Below are minimum direct gaps for 19 crystals that contain oxygen. These are calculated values, obtained with PBE in VASP. Before these calculations, all structures had been relaxed with r2SCAN. Mean atomic masses are given from the formula and are not calculation results.

| crystal | structure | mean atomic mass (u) | minimum direct gap (eV) |
|---|---|---|---|
| WMo2TeO12 | P4 | 43.5 | 0.754 |
| La3Ti2N3O4 | I-4m2 | 51.5 | 1.015 |
| RbCuO | I4/mmm | 55.0 | 1.188 |
| CaAu2O4 | I4_1/a | 71.1 | 1.696 |
| SrTi2PbO6 | P4/mmm | 48.7 | 2.025 |
| Zr2Pb3O7 | I4/mmm | 76.3 | 2.098 |
| SnSiO4 | P2_1/c | 35.1 | 2.166 |
| Zr3SnPb2O9 | P-3m1 | 63.4 | 2.250 |
| ScBiO4 | I-4 | 53.0 | 2.284 |
| YScO3 | cubic perovskite | 36.4 | 2.361 |
| Zn4SiGeO8 | I-4 | 35.0 | 2.503 |
| NaNO2 | Imm2 | 17.2 | 2.569 |
| ZrSiO4 | P2_1/c | 30.6 | 2.779 |
| Y2O3 | P2_1/m | 45.2 | 2.830 |
| SrHfAl2O6 | I-42m | 41.6 | 3.290 |
| TiSiO4 | Cmc2_1 | 23.3 | 4.042 |
| Si2GeO6 | C222 | 25.0 | 4.822 |
| Si3GeO8 | C2 | 23.7 | 4.909 |
| SiO2 | P6_422 | 20.0 | 5.906 |

SiO2 has the largest minimum direct gap in the table, at 5.906 eV. WMo2TeO12 has the smallest, at 0.754 eV. Crystals with a larger minimum direct gap mostly have a lower mean atomic mass.

Zr3SnPb2O9 and WMo2TeO12 go against this tendency. Zr3SnPb2O9 has the larger minimum direct gap of the two (2.250 eV against 0.754 eV). Yet its mean atomic mass is higher: 63.4 u against 43.5 u. Another case is Zr2Pb3O7 compared with La3Ti2N3O4. Zr2Pb3O7 has the larger minimum direct gap of the two, 2.098 eV, while La3Ti2N3O4 has 1.015 eV. However, the mean atomic mass of Zr2Pb3O7 is 76.3 u, which is higher than the value for La3Ti2N3O4, 51.5 u. The 7 crystals that contain silicon have a mean minimum direct gap of 3.875 eV. The others have a mean of 2.030 eV.